For each of 7 crystals of space group P6_3/mmc, the table lists the volume per atom and net spin moment per atom outside the frozen 4f shells. These are computed values, obtained with PBE as implemented in VASP 6.6.1.

| crystal | volume per atom (Å³) | net moment per atom, without frozen 4f (μB) |
|---|---|---|
| PrNiAs | 20.2 | 0.00 |
| Er2Ga3Co | 19.0 | 0.04 |
| Tm2Ga3Co | 17.9 | 0.05 |
| Ho2Mn3Pd3 | 17.4 | 1.33 |
| Sm2CrFe3 | 16.8 | 0.45 |
| TmMn2Si | 15.4 | 0.94 |
| Dy3Mn7BC | 14.2 | 0.77 |

Of the crystals in the table, PrNiAs has the largest volume per atom (20.2 Å³) and Dy3Mn7BC the smallest (14.2 Å³). Crystals with a larger net spin moment per atom outside the frozen 4f shells mostly have a smaller volume per atom. One exception is Ho2Mn3Pd3. Its net spin moment per atom outside the frozen 4f shells is larger than that of Dy3Mn7BC (1.33 μB against 0.77 μB), and still its volume per atom, at 17.4 Å³, is larger than that of Dy3Mn7BC, at 14.2 Å³. If we separate the 3 crystals that contain manganese from the rest, their mean volume per atom is 15.7 Å³, against 18.5 Å³ for the rest.